This table covers 9 crystals that contain gold. Its columns hold the density of states near the Fermi level and Fermi velocity, which we obtain from PBE calculations in VASP 6.6.1. The calculations start from crystal structures that PBEsol has already relaxed. The formula gives the mean atomic mass directly, independent of the calculations.

| crystal | mean atomic mass (u) | DOS within 0.2 eV of the Fermi level (states/eV per atom) | mean Fermi velocity (×10⁵ m/s) |
|---|---|---|---|
| Hf2Au (I4/mmm) | 184.7 | 0.360 | 5.0 |
| CdAu (WC type) | 154.7 | 0.323 | 11.4 |
| MnAu2 (I4/mmm) | 149.6 | 0.313 | 8.1 |
| BaMnAu2 (P4/mmm) | 146.6 | 0.666 | 4.8 |
| AlAu2 (I4/mmm) | 140.3 | 0.236 | 11.6 |
| Ag2AuSn (P-6m2) | 132.9 | 0.421 | 9.7 |
| Ga2Au (antifluorite) | 112.1 | 0.309 | 11.2 |
| AlAgAu (R3m) | 110.6 | 0.253 | 10.5 |
| Ni3Au (R-3m) | 93.3 | 1.426 | 2.4 |

Crystals with a higher density of states near the Fermi level mostly have a lower Fermi velocity. CdAu and AlAgAu break the tendency. The density of states near the Fermi level is higher for CdAu (0.323 states/eV per atom, against 0.253 states/eV per atom), while the Fermi velocity is higher for CdAu (11.4 ×10⁵ m/s, against 10.5 ×10⁵ m/s).